Below are 7 crystals of three elements. Their density, formation energy and mean nearest-neighbour distance come from calculations with SevenNet-l3i5 in SevenNet 0.13.0. The mean atomic mass is not a calculated result. It follows from the formula.

| crystal | structure | density (g/cm³) | formation energy (eV/atom) | mean atomic mass (u) | mean nearest-neighbour distance (Å) |
|---|---|---|---|---|---|
| AlIn3Bi4 | P-43m | 6.4 | 0.0326 | 150.9 | 2.882 |
| ZrPb2O4 | I4/mmm | 8.3 | -1.9500 | 81.4 | 2.187 |
| ZrHfN2 | P4/nmm | 10.3 | -1.7572 | 74.4 | 2.241 |
| GaAlAs2 | P4/mmm | 5.4 | -0.1511 | 61.6 | 2.667 |
| HfSn3O8 | C2/m | 7.2 | -2.1031 | 55.2 | 2.091 |
| Na2SeO4 | Fddd | 3.1 | -1.3596 | 27.0 | 1.875 |
| TiSi3O8 | P2/m | 4.1 | -2.6775 | 21.7 | 1.809 |

Of all the crystals, AlIn3Bi4 has the highest formation energy (0.0326 eV/atom). TiSi3O8 has the lowest formation energy (-2.6775 eV/atom). There is a trend in the table. Crystals with a larger mean nearest-neighbour distance tend to have a higher formation energy. ZrPb2O4 does not fit the trend when compared with Na2SeO4. It has the larger mean nearest-neighbour distance of the two (2.187 Å and 1.875 Å). However, its formation energy is lower (-1.9500 eV/atom and -1.3596 eV/atom).